### Point defects in crystals that contain aluminium: calculated maximum shift of a host atom and outward shift of the neighbours

We calculated the maximum shift of a host atom and outward shift of the neighbours of 14 point defects in crystals that contain aluminium using GFN1-xTB as implemented in tblite, and the results are collected in the following table.

| crystal | crystal structure | defect | max. shift of a host atom (Å) | mean outward shift of neighbours (Å) |
|---|---|---|---|---|
| Al2GaAs2P | P3m1 | P-on-As antisite (next to 4 Al), cell of 24 atoms | 0.07 | -0.049 |
| AlGa2As3 | P3m1 | As-on-Al antisite, cell of 24 atoms | 0.29 | 0.148 |
| Al3Ga2As2P3 | Imm2 | Ga-on-Al antisite (site 2 of 2), cell of 30 atoms | 0.07 | 0.064 |
| Al3Ga2SbAs4 | R3m | As vacancy (site 2 of 4), cell of 29 atoms | 0.98 | -0.519 |
| AlAs | zinc blende | As-on-Al antisite, cell of 32 atoms | 0.26 | 0.259 |
| Al6InP7 | R3m | In-on-Al antisite (site 4 of 6), cell of 42 atoms | 0.22 | 0.219 |
| Al2Ga3SbAs4 | Imm2 | Ga-on-Al antisite (next to 2 As and 2 Sb), cell of 30 atoms | 0.11 | 0.075 |
| Al3AsP2 | P3m1 | P-on-Al antisite (next to 4 P), cell of 24 atoms | 0.09 | 0.047 |
| Al2Ga2AsP3 | Amm2 | P-on-As antisite, cell of 32 atoms | 0.05 | -0.046 |
| AlGa2As2P | Imm2 | P-on-Ga antisite, cell of 30 atoms | 0.34 | 0.042 |
| Al5GaAs3P3 | P3m1 | P-on-Ga antisite, cell of 48 atoms | 0.14 | -0.013 |
| Al2GaAs3 | C2/m | As-on-Al antisite, cell of 30 atoms | 0.11 | 0.087 |
| Al2Ga4As3P3 | Cm | P vacancy (site 1 of 3), cell of 35 atoms | 0.63 | -0.181 |
| AlGa3As2P2 | R3m | P-on-Ga antisite (next to 3 As and 1 P), cell of 32 atoms | 0.10 | 0.057 |

Within this table, the outward shift of the neighbours and the maximum shift of a host atom show no clear relation to each other. The maximum shift of a host atom is largest for the As vacancy in Al3Ga2SbAs4 (0.98 Å) and smallest for the P-on-As antisite in Al2Ga2AsP3 (0.05 Å).